# Crystals of two elements, calculated Debye temperature and elastic constant C11

Values of Debye temperature and elastic constant C11 for 10 crystals of two elements are given below. They were calculated with VASP 6.6.1 at the PBEsol level. Unlike the other columns, the mean atomic mass follows directly from the formula.

```
crystal	elastic Debye temperature (K)	mean atomic mass (u)	C11 (GPa)
Au2Pb (cubic Laves)	147.21	200.38	129.7
Tl2Te5 (I4/m)	124.61	149.54	38.2
LaIn (CsCl type)	185.65	126.86	65.8
NdS (rock salt)	298.19	88.15	203.4
Na2Pt (P6_3/mmc)	156.13	80.35	60.5
Lu2O3 (P-4m2)	316.76	79.59	206.0
Zn3Ni (Cu3Au type)	345.95	63.71	167.5
CsNa2 (P6_3/mmc)	106.66	59.63	8.4
Cr3B2 (P4/mbm)	904.80	35.52	621.9
KF (rock salt)	332.32	29.05	71.9
```

A higher Debye temperature tends to go with a higher elastic constant C11. This is a tendency, not a strict rule. LaIn and Au2Pb go against this tendency. LaIn has the higher Debye temperature of the two (185.65 K against 147.21 K). Yet its elastic constant C11 is lower: 65.8 GPa against 129.7 GPa. Zn3Ni is another exception. It has the higher Debye temperature (345.95 K against 316.76 K for Lu2O3), but its elastic constant C11 is lower: 167.5 GPa against 206.0 GPa. The Debye temperature ranges from 106.66 K for CsNa2 to 904.80 K for Cr3B2.